Using VASP 6.6.1 with r2SCAN, we calculated the formation energy and density of states near the Fermi level of 13 crystals that contain nitrogen, and the results are collected in the table. The mean atomic mass needs no calculation beyond the formula itself.

| crystal | structure | formation energy (eV/atom) | mean atomic mass (u) | DOS within 0.2 eV of the Fermi level (states/eV per atom) |
|---|---|---|---|---|
| RbN3 | I4/mcm | 1.17 | 31.87 | 1.367 |
| GaAuIN | R3m | 0.18 | 101.90 | 0.293 |
| VRuCN | P6_3mc | -0.19 | 44.51 | 0.645 |
| ScCu2N2Cl | P-6m2 | -0.42 | 39.25 | 0.910 |
| Ta3WN4 | Imm2 | -1.06 | 97.84 | 0.276 |
| Zr2InN | P6_3/mmc | -1.25 | 77.82 | 0.402 |
| Ti3NbCN3 | P4mm | -1.58 | 36.32 | 0.387 |
| HfTi3CN3 | P4mm | -1.77 | 47.02 | 0.348 |
| ZrTi3NbN5 | I4mm | -1.78 | 39.78 | 0.372 |
| Zr4NbN5 | Immm | -1.82 | 52.78 | 0.359 |
| Hf4NbN5 | R-3m | -1.84 | 87.69 | 0.293 |
| Zr5CN4 | C2/m | -1.84 | 52.42 | 0.293 |
| Zr2Hf3N5 | Immm | -1.99 | 78.80 | 0.289 |

- Crystals with a higher density of states near the Fermi level mostly have a lower mean atomic mass, though there are exceptions.
- For Zr2InN (density of states near the Fermi level 0.402 states/eV per atom, mean atomic mass 77.82 u) and HfTi3CN3 (density of states near the Fermi level 0.348 states/eV per atom, mean atomic mass 47.02 u), the tendency fails: the higher density of states near the Fermi level belongs to Zr2InN, yet its mean atomic mass is higher.
- At 1.367 states/eV per atom, the density of states near the Fermi level of RbN3 is the highest listed. Ta3WN4 sits at the other end with 0.276 states/eV per atom.